# Outward shift of the neighbours and maximum shift of a host atom across point defects in crystals that contain copper

The table below lists outward shift of the neighbours and maximum shift of a host atom for 19 point defects in crystals that contain copper. All values were calculated with PBE in VASP.

```
crystal	crystal structure	defect	mean outward shift of neighbours (Å)	max. shift of a host atom (Å)
MgCu2	cubic Laves	Cu vacancy, cell of 23 atoms	-0.051	0.1
AlNiCu	Imm2	Al-on-Cu antisite, cell of 27 atoms	0.011	0.2
Al7Cu	Cmmm	Cu-on-Al antisite (next to 12 Al), cell of 32 atoms	-0.041	0.1
Al10CuPt4	I4/mmm	Al vacancy (site 1 of 3), cell of 29 atoms	0.022	0.0
ScCuTeO	Pmm2	Cu-on-Sc antisite, cell of 32 atoms	-0.025	0.1
Al2Cu	I4/mcm	Al vacancy, cell of 23 atoms	-0.019	0.1
GaCuSe2	I-42d	Cu-on-Se antisite, cell of 32 atoms	0.025	0.3
Al4CuRh	I422	Al-on-Cu antisite, cell of 24 atoms	0.073	0.1
CuS	P6_3/mmc	S vacancy (5-fold site), cell of 35 atoms	-0.454	0.6
ScAlCu2O4	P-3m1	O vacancy (next to 3 Al and 1 Cu), cell of 31 atoms	-0.093	0.4
Al3InCu2	Fmm2	In-on-Al antisite (7-fold site), cell of 36 atoms	0.091	0.2
AlCu	R-3m	Al-on-Cu antisite, cell of 36 atoms	0.019	0.1
Al4CuIr	I422	Ir vacancy, cell of 23 atoms	-0.057	0.2
CuSnPF	P4/mmm	Sn-on-Cu antisite, cell of 32 atoms	0.307	0.9
Zn8Cu5	I-43m	Zn vacancy (11-fold site), cell of 25 atoms	-0.105	0.5
Al2NiCu	P4/mmm	Ni-on-Al antisite, cell of 32 atoms	-0.019	0.2
CuTe2	Pa-3	Cu-on-Te antisite, cell of 24 atoms	0.056	1.0
Cu2SeS	P3m1	S vacancy (site 2 of 3), cell of 35 atoms	0.452	0.7
Cu2ZnSnSe4	I-42m	Cu vacancy, cell of 31 atoms	-0.084	0.1
```

I see no clear relation between maximum shift of a host atom and outward shift of the neighbours in this table. The S vacancy in Cu2SeS comes out with the largest outward shift of the neighbours, 0.452 Å. At the other end is the S vacancy in CuS, with −0.454 Å.